# Volume per atom, density and band gap of crystals that contain aluminium

I calculated the volume per atom, density and band gap of 8 crystals that contain aluminium with PBE. The program used was VASP. The results are collected in the table.

```
crystal	volume per atom (Å³)	density (g/cm³)	band gap (eV)
V2AlC (P6_3/mmc)	12.00	4.87	0.00
AlAs5 (P6/mmm)	21.49	5.17	0.00
Al5Ru (P-6m2)	15.93	4.10	0.00
AlNi3 (Im-3m)	13.21	6.38	0.00
Al3BP4 (Pmn2_1)	18.27	2.45	1.30
Al2Ga3P5 (I-4m2)	20.87	3.33	1.57
Al3BN2 (R-3m)	9.32	3.56	2.06
Al2O3 (P1)	12.61	2.69	3.31
```

The density and the band gap seem to move in opposite directions. There may be exceptions to this. One exception can be seen when Al3BN2 is compared with Al3BP4. Al3BN2 has the higher density, 3.56 g/cm³ against 2.45 g/cm³. But its band gap is larger, 2.06 eV against 1.30 eV.